# Point defects in crystals that contain copper: distance to the site's neighbours and change in volume per atom

Using MACE-MPA-0 as implemented in MACE, we obtain the distance to the site's neighbours and change in volume per atom of 19 point defects in crystals that contain copper, shown in the table.

```
crystal	crystal structure	defect	mean distance to neighbours (Å)	change in volume (%)
CuAg5Sn2	Pm	12.5% Cd	2.97	-0.485
Ti2AlCu	Cmmm	12.5% Zr	2.86	2.521
AlCu	C2/m	Si-doped, cell of 30 atoms	2.69	-0.485
Cu3Pt2Ir	P3m1	25% Ga	2.67	-0.273
AlCu6Ir	P4/mmm	Au-doped, cell of 32 atoms	2.66	0.973
Al4CoCu2Ir	P4mm	6.25% Ge	2.64	0.571
Al2Ni3Cu3	P-4m2	Pd-doped, cell of 32 atoms	2.61	1.394
Hf2ZnCuSi4	P-4m2	Ga-doped, cell of 32 atoms	2.57	0.259
Cu	hcp	4.17% Zn, −1.2% biaxial strain in the (0001) plane	2.55	0.280
AlCoCu	half-Heusler	Pd-doped, cell of 24 atoms	2.51	1.861
InCu3O2	R-3m	8.33% Pb	2.50	2.832
Cu3AsS4	Pmn2_1	Mg-doped, cell of 32 atoms	2.48	2.252
CaCu2SnSe4	I-4	Ni-doped, cell of 32 atoms	2.38	-0.711
Cu2SiS3	Cmc2_1	As-doped, cell of 36 atoms	2.34	0.836
InCuO2	R-3m	Se-doped, cell of 28 atoms	2.13	4.493
Ti2FeCuO6	R3	Ga-doped, cell of 40 atoms	2.05	-0.655
Cu3Sn4O12	Im-3	12.5% Ge	1.96	-2.006
LaCuO2	R-3m	F-doped, cell of 32 atoms	1.84	0.209
InCu7O4	C2/m	12.5% N	1.82	-2.365
```

The largest change in volume per atom belongs to Se-doped InCuO2, with 4.493 %. At the other end, the change in volume per atom of InCu7O4 with 12.5% N is smallest, with -2.365 %. Knowing the change in volume per atom of a crystal here says little about its distance to the site's neighbours. The mean change in volume per atom is -1.067 % among the 3 crystals that contain tin and 0.919 % among the others.